## Calculated elastic constant C13, elastic constant C33, minimum optical phonon frequency and mean nearest-neighbour distance: crystals that contain cadmium

The table lists elastic constant C13, elastic constant C33, minimum optical phonon frequency and mean nearest-neighbour distance for 14 crystals that contain cadmium, calculated with LDA in SIESTA 5.4.2.

| crystal | structure | C13 (GPa) | C33 (GPa) | min. optical phonon at Γ (cm⁻¹) | mean nearest-neighbour distance (Å) |
|---|---|---|---|---|---|
| CdCuO2 | P-4m2 | 90.8 | 137.48 | 144 | 2.00 |
| Mg2ZnCdO4 | P4/mmm | 114.8 | 297.98 | 117 | 2.17 |
| Mg2ZnCdO4 | R-3m | 112.1 | 326.23 | 102 | 2.13 |
| ZnCdO2 | P-4m2 | 133.0 | 161.38 | 92 | 2.01 |
| CdPbSe2 | R-3m | 54.6 | 94.93 | 69 | 2.87 |
| Cd2Sn2Se3S | R3m | 54.6 | 92.64 | 56 | 2.82 |
| Zn3CdCl8 | R-3m | 13.7 | 31.67 | 54 | 2.46 |
| CdAgN | P-6m2 | 55.0 | 291.10 | 52 | 2.12 |
| CdCu3S4 | P3m1 | 78.3 | 158.01 | 34 | 2.24 |
| InCdAsTe | R3m | 37.2 | 96.68 | 33 | 2.63 |
| ZnCdHgS3 | P3m1 | 63.9 | 127.49 | 20 | 2.39 |
| Cd3Te2Se | I-4m2 | 46.0 | 61.49 | 18 | 2.71 |
| Cd2HgSeS2 | P3m1 | 50.5 | 97.06 | 13 | 2.52 |
| ZnCdSn2O4 | P4/mmm | 99.0 | 218.99 | -259 | 2.36 |

Crystals with a higher elastic constant C13 mostly have a higher elastic constant C33 as well. The tendency does not hold for CdCuO2 and CdAgN. Although the elastic constant C13 of CdCuO2 (90.8 GPa) is higher than that of CdAgN (55.0 GPa), its elastic constant C33 (137.48 GPa) is lower than that of CdAgN (291.10 GPa). Where the table gives a negative phonon frequency, that frequency is imaginary, and the structure is not stable in this configuration.